Using LDA as implemented in FLEUR, the maximum atomic spin moment and degree of spin polarisation near the Fermi level of 14 crystals that contain ruthenium were calculated. The results are shown below. The crystal structures had been relaxed with PBE before these calculations. The column for mean atomic mass needs no calculation, since it follows from the chemical formula.

```
crystal            structure  mean atomic mass (u)  max. spin moment of an atom (μB)  degree of spin polarisation (%)
Cu6PdRuN2             P4/mmm                 61.68                              1.14                             53.1
PrRu3C2               P6/mmm                 78.02                              1.81                             83.1
Co2CuRu                   Cm                 70.62                              1.42                             22.8
NdRuO3      cubic perovskite                 58.66                              3.26                             76.5
CoNi2Ru                   Cc                 69.35                              1.45                             28.1
Sr2HfRuO6               C2/m                 55.08                              1.20                             75.3
AlInCo4Ru2              R-3m                 72.46                              1.43                             36.2
FeRu                    Cmmm                 78.46                              2.52                              4.0
ZrCrRu2               P4/mmm                 86.34                              1.88                             73.5
VRuN2                 P4/mmm                 45.01                              0.24                             14.4
CaRuO3      cubic perovskite                 37.83                              0.71                             15.0
AlCoRu                  I4mm                 62.33                              1.28                              4.3
Sr2NbRuO6               I4/m                 46.52                              0.40                             28.6
MnRu               CsCl type                 78.00                              2.85                             65.4
```

Among these crystals, NdRuO3 has the largest maximum atomic spin moment, at 3.26 μB, and VRuN2 the smallest, at 0.24 μB. Crystals with a higher mean atomic mass mostly also have a larger maximum atomic spin moment. Not every pair follows the pattern. For AlInCo4Ru2 and NdRuO3, the mean atomic masses are 72.46 u and 58.66 u, so AlInCo4Ru2 has the higher mean atomic mass, yet the maximum atomic spin moments are 1.43 μB and 3.26 μB, and the maximum atomic spin moment of AlInCo4Ru2 is the smaller one.

Calculations of this kind do not show whether all of these crystals can be made, and some of them exist only on paper.